Band gap, volume per atom and density in a set of crystals of space group Cm

For 9 crystals of space group Cm, the table gives the band gap, volume per atom and density. These values come from calculations with r2SCAN, carried out in the unnamed code. The column for mean atomic mass is determined by the formula alone, not by the calculations.

```
crystal	band gap (eV)	mean atomic mass (u)	volume per atom (Å³)	density (g/cm³)
Ti2TaCo3	0.000	76	13.363	9.39
Ti6TaVC4	0.000	47	13.011	6.03
AlIn6As7	0.373	89	27.584	5.33
Sn4Te2SeS5	0.000	81	26.894	4.99
Ti3NbSi8	0.000	38	14.342	4.45
Ga4Te2SeS3	2.358	71	26.819	4.39
Al3Ga5As4P4	1.681	53	21.554	4.11
YAl3O6	4.702	27	11.026	4.00
Si9GeSnC	0.000	38	19.539	3.23
```

The volume per atom spans from 11.026 Å³ for YAl3O6 up to 27.584 Å³ for AlIn6As7. There is a tendency here: where the mean atomic mass is higher, the volume per atom is mostly larger as well. One exception is Ti2TaCo3 compared with Al3Ga5As4P4. Although the mean atomic mass of Ti2TaCo3 is higher, at 76 u against 53 u, its volume per atom of 13.363 Å³ is smaller than the 21.554 Å³ of Al3Ga5As4P4.